Below are the substitution energy and distance to the site's neighbours of 13 sodium-doped crystals. All values come from r2SCAN calculations run in the unnamed plane-wave code.

| crystal | crystal structure | defect | substitution energy (eV) | mean distance to neighbours (Å) |
|---|---|---|---|---|
| HfO2 | P2_1/c | Na-doped, cell of 24 atoms | 12.3 | 2.3135 |
| Ta2O5 | Cmmm | Na-doped, cell of 28 atoms | 12.6 | 2.3038 |
| CuAgHgGeTe4 | I-4 | Na-doped, cell of 40 atoms | -1.1 | 2.9972 |
| K2NbSbO6 | Pmm2 | Na-doped, cell of 40 atoms | 0.2 | 2.7893 |
| SrSiO3 | cubic perovskite | Na-doped, cell of 40 atoms | 4.4 | 2.5708 |
| GeO2 | P4_2/mnm | Na-doped, cell of 48 atoms | 7.9 | 2.0955 |
| Au5Sn | R32 | Na-doped, cell of 24 atoms | -0.8 | 2.9410 |
| SiC | P6_3mc | Na-doped, cell of 32 atoms | 6.8 | 2.2234 |
| CaSc2O4 | Cmcm | Na-doped, cell of 42 atoms | 5.0 | 2.4532 |
| BiFeO3 | R3c | Na-doped, cell of 40 atoms | 1.7 | 2.2310 |
| KNbO3 | Amm2 | Na-doped, cell of 30 atoms | 0.3 | 2.8380 |
| SrO2 | Cmcm | Na-doped, cell of 48 atoms | 4.2 | 2.5497 |
| Hf2Ti5NbSi8 | Pmm2 | Na-doped, cell of 32 atoms | 2.2 | 2.9634 |

Of all entries, Na-doped CuAgHgGeTe4 has the largest distance to the site's neighbours (2.9972 Å) and Na-doped GeO2 the smallest (2.0955 Å). A larger distance to the site's neighbours is, as a rule, accompanied by a lower substitution energy. Na-doped SrSiO3 departs from this pattern relative to Na-doped BiFeO3. Its distance to the site's neighbours is larger, 2.5708 Å against 2.2310 Å, while its substitution energy is higher, 4.4 eV against 1.7 eV. The mean distance to the site's neighbours is 2.8636 Å for the 3 crystals that contain niobium and 2.4679 Å for the others. Defect energies are for neutral defects, with atoms exchanged with the pure elements.